**Density of states near the Fermi level, mean nearest-neighbour distance and net spin moment per atom for a set of films that contain iron**

For 15 films that contain iron, we calculated the density of states near the Fermi level, mean nearest-neighbour distance and net spin moment per atom with PBEsol, using the unnamed code, and collect the results in the following table.

```
crystal            crystal structure                    film  DOS within 0.2 eV of the Fermi level (states/eV per atom)  mean nearest-neighbour distance (Å)  net moment per atom (μB)
Fe4CoPt5(110)                 P4/mmm                   7.6 Å                                                      1.083                                 2.59                      1.58
FeNi2(110)                    I4/mmm                   8.7 Å                                                      0.967                                 2.43                      1.35
FeMoSi2(001)                    P2_1                   9.4 Å                                                      0.932                                 2.35                      0.34
AlGaFe3(10-11)                  R-3m                   4.2 Å                                                      0.892                                 2.38                      1.24
Fe2Co3Ni3(111)                     –  8 Å, Co at the surface                                                      0.995                                 2.42                      1.54
Mn2Fe3Co5Ni5(010)                  –  9 Å, Mn at the surface                                                      1.200                                 2.43                      1.73
Mn5Fe3Os2B10(100)                  –  7 Å, Os at the surface                                                      0.452                                 1.95                      0.76
GaFe3(111)                Cu3Au type                   8.3 Å                                                      0.987                                 2.48                      1.70
ThFe2SiC(100)                   Cmcm                   7.7 Å                                                      0.848                                 2.05                      0.26
FeNiCu(11-20)                   P3m1                   5.0 Å                                                      0.911                                 2.38                      1.13
FeNiB(010)                         –  8 Å, Fe at the surface                                                      0.800                                 2.03                      0.81
Fe2Co4Ni(100)                   C2/m                   9.9 Å                                                      1.093                                 2.41                      1.79
BiFeO3(11-20)                    R3c                   8.2 Å                                                      0.533                                 1.96                      0.71
Fe2As(001)                    P4/nmm                  11.5 Å                                                      0.856                                 2.38                      1.11
MnGaFeAs(001)                   P2_1                   4.7 Å                                                      0.567                                 2.44                      1.21
```

In most cases, a higher density of states near the Fermi level goes together with a larger net spin moment per atom. FeMoSi2(001) is an exception to this trend: its density of states near the Fermi level is higher than that of MnGaFeAs(001) (0.932 states/eV per atom against 0.567 states/eV per atom), yet its net spin moment per atom is smaller (0.34 μB against 1.21 μB). ThFe2SiC(100) and Mn5Fe3Os2B10(100) are likewise an exception, since ThFe2SiC(100) has the higher density of states near the Fermi level, 0.848 states/eV per atom compared with 0.452 states/eV per atom, but a net spin moment per atom that is smaller: 0.26 μB compared with 0.76 μB. For the 4 crystals that contain cobalt, the mean net spin moment per atom comes to 1.66 μB. The other crystals give a mean of 0.97 μB.